The table lists the mean nearest-neighbour distance, surface energy and electron affinity of 13 films with (11-20) faces, calculated with PW91 in SIESTA 5.4.2.

| crystal | crystal structure | film | mean nearest-neighbour distance (Å) | surface energy (J/m²) | electron affinity (eV) |
|---|---|---|---|---|---|
| CuCl(11-20) | wurtzite | 3.8 Å | 2.257 | 0.12 | 2.91 |
| CdHgTeSe(11-20) | R3m | 9.1 Å | 2.706 | 0.22 | 4.15 |
| ZnCdTe2(11-20) | R3m | 9.0 Å | 2.716 | 0.23 | 3.74 |
| MgTe(11-20) | wurtzite | 6.8 Å | 2.784 | 0.34 | 3.00 |
| Rb2SnF6(11-20) | P-3m1 | 9.3 Å | 2.206 | 0.34 | 3.61 |
| MgSe(11-20) | wurtzite | 4.2 Å | 2.545 | 0.41 | 3.19 |
| SiGe2Pb3(11-20) | P3m1 | 4.5 Å | 2.756 | 0.45 | 3.95 |
| Cd2SeS(11-20) | R-3m | 8.0 Å | 2.603 | 0.53 | 4.81 |
| In2PN(11-20) | P3m1 | 5.8 Å | 2.258 | 0.57 | 4.55 |
| LaCuNCl(11-20) | R3m | 8.0 Å | 2.022 | 0.58 | 1.54 |
| Al2PN(11-20) | R3m | 6.9 Å | 1.994 | 0.58 | 3.81 |
| SiPbC2(11-20) | P3m1 | 6.8 Å | 1.952 | 1.08 | 4.66 |
| MgZnO2(11-20) | R-3m | 9.0 Å | 2.061 | 1.98 | 3.43 |

No clear link between electron affinity and surface energy is visible here. Cd2SeS(11-20) has the largest electron affinity in the table, 4.81 eV, and LaCuNCl(11-20) the smallest, 1.54 eV. Mean electron affinity: 4.23 eV for the 3 crystals that contain cadmium, 3.46 eV for the rest.